The table lists the elastic constant C12 and Poisson's ratio of 12 crystals that contain gallium, calculated with PBE+D3 in CP2K 2026.2.

| crystal | structure | C12 (GPa) | Poisson's ratio |
|---|---|---|---|
| GaInS3 | R3c | 79 | 0.3922 |
| GaAgSe2 | I-42d | 49 | 0.3696 |
| GaAgTe2 | I-42d | 39 | 0.3462 |
| GaInS2 | P-6m2 | 27 | 0.2585 |
| GaInSe2 | R3m | 21 | 0.2520 |
| AlGa2As2P | I-4m2 | 24 | 0.2423 |
| GaSb | zinc blende | 34 | 0.2394 |
| GaAs | zinc blende | 45 | 0.2385 |
| Ga2SeS | P-6m2 | 26 | 0.2372 |
| GaInS2 | R3m | 26 | 0.2360 |
| GaBSbAs | R3m | 34 | 0.1975 |
| GaBP2 | R3m | 49 | 0.1960 |

Sorting by the elastic constant C12 leaves the Poisson's ratio without any clear pattern.